Crystals of three elements: band gaps

The band gaps shown for these 8 crystals of three elements come from PBE+U calculations run in Quantum ESPRESSO. Relaxation of the crystal structures was done first, with PBE. Mean atomic masses come from the chemical formulas, not from the calculations.

<table>
<tr><th>crystal</th><th>mean atomic mass (u)</th><th>band gap (eV)</th></tr>
<tr><td>Cd2TeSe (R3m)</td><td>108</td><td>0.15</td></tr>
<tr><td>Zn3HgS4 (Cm)</td><td>66</td><td>1.14</td></tr>
<tr><td>SrCu2O2 (I4_1/amd)</td><td>49</td><td>2.24</td></tr>
<tr><td>BaTiO3 (P4mm)</td><td>47</td><td>2.21</td></tr>
<tr><td>Cd2SiO4 (I4/mmm)</td><td>45</td><td>0.41</td></tr>
<tr><td>Mg3Zn2O5 (C2/m)</td><td>28</td><td>2.81</td></tr>
<tr><td>ZnSiO3 (R32)</td><td>28</td><td>3.26</td></tr>
<tr><td>Ca2SiO4 (I4/mmm)</td><td>25</td><td>4.37</td></tr>
</table>

- The band gap mostly falls as the mean atomic mass rises across the table.
- One exception is SrCu2O2. It has a higher mean atomic mass than Cd2SiO4, 49 u against 45 u, but a larger band gap, 2.24 eV against 0.41 eV.
- Ca2SiO4 has the largest band gap in the table (4.37 eV). The smallest belongs to Cd2TeSe (0.15 eV).